# Crystals that contain tungsten: extinction coefficient at 193 nm, refractive index at 589 nm and mean nearest-neighbour distance

The following table gives calculated values for the extinction coefficient at 193 nm, refractive index at 589 nm and mean nearest-neighbour distance of 15 crystals that contain tungsten. All values come from PBEsol calculations performed in VASP.

```
crystal    structure  extinction coefficient at 193 nm  refractive index at 589 nm  mean nearest-neighbour distance (Å)
CrW3O12         I4mm                             1.441                        2.96                               1.7829
ZrW2O8          C2/m                             1.129                        2.25                               1.8276
MgW2O6         P-31m                             0.521                        1.93                               1.9914
WO2             Pbca                             0.945                        2.78                               1.9937
CaW2O6         P-31m                             0.631                        1.82                               2.0188
SrW2O6         P-31m                             0.825                        1.81                               2.0340
BaW2O6         P-31m                             0.777                        1.75                               2.0507
CaWS4         I4_1/a                             1.552                        3.65                               2.3178
W2Mo4Si3          C2                             2.588                        4.77                               2.4102
W2Si           P-31m                             2.620                        4.86                               2.4364
CaWSe4        I4_1/a                             1.380                        3.26                               2.4440
ZnWSe4          Pnc2                             1.851                        2.48                               2.4870
ZnCdW2Se8         P2                             1.866                        2.47                               2.5015
CdWSe4          Pnc2                             1.795                        2.50                               2.5214
WSi2          P6_222                             3.783                        5.56                               2.5626
```

At the upper end of the range of refractive indices at 589 nm stands WSi2 with 5.56, and at the lower end BaW2O6 with 1.75. A higher refractive index at 589 nm is usually accompanied by a higher extinction coefficient at 193 nm in this table. Not every pair follows the trend. CaWSe4, whose refractive index at 589 nm is higher than that of ZnCdW2Se8 (3.26 versus 2.47), has an extinction coefficient at 193 nm of 1.380, which is lower than the 1.866 found for ZnCdW2Se8. Splitting the table into the 3 crystals that contain silicon and the remainder gives mean refractive indices at 589 nm of 5.06 and 2.47, respectively. Descending one group of the periodic table, as in MgW2O6 1.93, CaW2O6 1.82, SrW2O6 1.81, BaW2O6 1.75, the refractive index at 589 nm falls steadily.